# Table of volume per atom, density and formation energy for crystals of space group P2/m

Calculated values only: volume per atom, density and formation energy of 19 crystals of space group P2/m, obtained with MACE 0.3.16 at the MACE-MPA-0 level. The column for mean atomic mass is taken from the formula of each crystal.

```
crystal     volume per atom (Å³)  density (g/cm³)  formation energy (eV/atom)  mean atomic mass (u)
Mg2ZnGeO4                   10.9            4.784                      -1.893                 31.33
ZrSi2GeO8                    9.6            4.992                      -2.603                 29.00
Y4SbClO4                    18.7            5.129                      -2.974                 57.68
La4S3O3                     21.8            5.320                      -2.716                 69.98
MnRhP4                      14.0            5.584                      -0.567                 46.96
ScAlGaInN4                  10.7            6.088                      -0.678                 39.06
GeSn3O8                     11.8            6.511                      -1.785                 46.40
InCu2BiO4                   15.7            6.789                      -1.121                 64.36
Cr3RuAs4                    16.4            7.061                      -0.167                 69.59
GaInCd4O6                   13.6            7.437                      -1.174                 60.85
HfCd4SiO8                   12.5            7.463                      -1.977                 56.01
IrRu3O8                     11.0            7.855                      -1.116                 51.95
OsMoTe2Se2                  21.9            8.828                      -0.087                116.55
TiMo5                       15.7            9.272                      -0.097                 87.94
PdPt5Sn8                    21.9           11.020                      -0.513                145.11
TaMo3                       16.3           11.933                      -0.092                117.20
Co2RhIr                     13.4           12.831                       0.238                103.25
Co4PdPt2Ir                  13.5           14.256                       0.035                115.57
TaNbW2                      17.0           15.666                      -0.058                160.38
```

Of all entries, TaNbW2 has the highest density (15.666 g/cm³) and Mg2ZnGeO4 the lowest (4.784 g/cm³). In general, density and formation energy go up together here, with a few departures.

HfCd4SiO8 and MnRhP4 go against this: HfCd4SiO8 has the higher density (7.463 g/cm³ against 5.584 g/cm³), yet its formation energy is lower, -1.977 eV/atom against -0.567 eV/atom. A further exception: La4S3O3 has the higher density (5.320 g/cm³ against 4.784 g/cm³ for Mg2ZnGeO4), but its formation energy (-2.716 eV/atom) is lower than the -1.893 eV/atom of Mg2ZnGeO4. The 9 crystals that contain oxygen have a mean density of 6.253 g/cm³. The others average 10.254 g/cm³. Some of these crystals exist only on paper. Calculations like these cannot say which ones can be made.